We calculated the mean nearest-neighbour distance, surface energy, density of states near the Fermi level and work function of 6 films with (111) faces with PBE, using CP2K, and collect the values below.

```
crystal      crystal structure    film  mean nearest-neighbour distance (Å)  surface energy (J/m²)  DOS within 0.2 eV of the Fermi level (states/eV per atom)  work function (eV)
LiZn(111)                Fd-3m   3.5 Å                               2.5930                  1.136                                                      0.268               3.681
MnPt3(111)          Cu3Au type   6.7 Å                               2.7560                  1.768                                                      1.040               5.093
TaRu3(111)          Cu3Au type   4.5 Å                               2.5672                  2.310                                                      1.231               4.799
K2WCl6(111)              Fm-3m  17.3 Å                               2.6190                  0.072                                                      1.289               4.139
Ru(111)                    fcc  13.0 Å                               2.6488                  2.336                                                      1.341               4.979
Rh(111)                    fcc  11.1 Å                               2.6909                  2.045                                                      1.613               4.936
```

In most pairs of crystals, the one with the larger mean nearest-neighbour distance also has the larger work function. An exception appears between LiZn(111) (mean nearest-neighbour distance 2.5930 Å, work function 3.681 eV) and TaRu3(111) (mean nearest-neighbour distance 2.5672 Å, work function 4.799 eV). The mean nearest-neighbour distance is larger for LiZn(111), but its work function is smaller. MnPt3(111) reaches the largest mean nearest-neighbour distance in the table (2.7560 Å), while TaRu3(111) has the smallest (2.5672 Å).